## Calculated formation energy and mean nearest-neighbour distance of crystals that contain silver

The table below lists the formation energy and mean nearest-neighbour distance of 16 crystals that contain silver. All values were calculated with PBEsol in GPAW.

```
crystal,formation energy (eV/atom),mean nearest-neighbour distance (Å)
Na2NbAg4BiTe8 (Amm2),-0.13,2.7357
FeAg3 (Cu3Au type),0.39,2.8151
AlGaAg (R-3m),-0.02,2.6119
SrGaAg2 (R-3m),-0.27,2.8017
InAg3 (P-3m1),0.03,2.8815
Sc3Cd2AgSn3 (Amm2),-0.42,2.8337
NiCu2Ag (P4/mmm),0.13,2.5895
LiCd2Ag3 (P-3m1),-0.15,2.7802
Cu6Ag (C2/m),0.05,2.5216
CuAgPdSn (P2_1),-0.20,2.7123
LiAg3Se2 (C2/m),-0.31,2.6189
Sc2AgGeN4 (P-6m2),-0.61,2.0342
NiAgRu2 (I4/mmm),0.49,2.5899
Ag3RhSn4 (P2/m),-0.12,2.7221
NiAg2 (Immm),0.21,2.6879
AgAuSn2 (P3m1),-0.13,2.7964
```

In this table, the mean nearest-neighbour distance and the formation energy are not related in any clear way. The crystals that contain nickel, 3 in all, have a mean formation energy of 0.28 eV/atom, while the other crystals have a mean of -0.15 eV/atom. The formation energy runs from -0.61 eV/atom for Sc2AgGeN4 up to 0.49 eV/atom for NiAgRu2.